Surface energy and work function of films that contain selenium

The table below lists the surface energy and work function of 7 films that contain selenium, all calculated with PBEsol in VASP.

<table>
<tr><th>crystal</th><th>crystal structure</th><th>film</th><th>surface energy (J/m²)</th><th>work function (eV)</th></tr>
<tr><td>TlCu2Se2(101)</td><td>I4/mmm</td><td>3.7 Å</td><td>0.373</td><td>5.2</td></tr>
<tr><td>CuSe2(001)</td><td>Pa-3</td><td>12.1 Å</td><td>0.265</td><td>5.0</td></tr>
<tr><td>LiCoSeO(11-20)</td><td>R3m</td><td>9.4 Å</td><td>0.978</td><td>4.6</td></tr>
<tr><td>SnSe(110)</td><td>rock salt</td><td>18.9 Å</td><td>0.427</td><td>4.2</td></tr>
<tr><td>Sn2TeSe(100)</td><td>C2/m</td><td>7.1 Å</td><td>0.411</td><td>4.2</td></tr>
<tr><td>TiSe(010)</td><td>Pnma</td><td>5.1 Å</td><td>1.222</td><td>4.0</td></tr>
<tr><td>HfSe(11-20)</td><td>WC type</td><td>5.2 Å</td><td>1.528</td><td>3.7</td></tr>
</table>

By and large, the larger the work function, the lower the surface energy. Not every pair fits. With a work function of 4.6 eV, LiCoSeO(11-20) is ahead of Sn2TeSe(100) at 4.2 eV, but its surface energy of 0.978 J/m² is higher than the 0.411 J/m² of Sn2TeSe(100).